This entry records the surface energy, band gap and electron affinity of 6 films with (100) faces that contain hydrogen. The values came from PBE calculations run in GPAW.

```json
[
  {"crystal": "CaMgH4(100)", "crystal structure": "P2_1/m", "film": "17.3 Å", "surface energy (J/m²)": 0.70, "band gap (eV)": 2.52, "electron affinity (eV)": 3.322},
  {"crystal": "InHO2(100)", "crystal structure": "Pmn2_1", "film": "11.7 Å", "surface energy (J/m²)": 1.12, "band gap (eV)": 1.49, "electron affinity (eV)": 4.857},
  {"crystal": "BaHCl(100)", "crystal structure": "P4/nmm", "film": "6.6 Å", "surface energy (J/m²)": 0.44, "band gap (eV)": 3.23, "electron affinity (eV)": 1.357},
  {"crystal": "AlCuH4(100)", "crystal structure": "Cmmm", "film": "5.9 Å", "surface energy (J/m²)": 0.74, "band gap (eV)": 0.63, "electron affinity (eV)": 4.095},
  {"crystal": "Na3HF2(100)", "crystal structure": "C2/m", "film": "15.1 Å", "surface energy (J/m²)": 0.52, "band gap (eV)": 3.53, "electron affinity (eV)": 0.961},
  {"crystal": "SrCaH4(100)", "crystal structure": "Pmn2_1", "film": "9.3 Å", "surface energy (J/m²)": 0.55, "band gap (eV)": 3.19, "electron affinity (eV)": 1.151}
]
```

In most cases, a crystal with a larger band gap showed a smaller electron affinity. One case ran the other way: InHO2(100), with the larger band gap (1.49 eV against 0.63 eV for AlCuH4(100)), had an electron affinity of 4.857 eV, larger than the 4.095 eV of AlCuH4(100). The largest electron affinity in the table was found for InHO2(100), at 4.857 eV. The smallest electron affinity was that of Na3HF2(100), at 0.961 eV.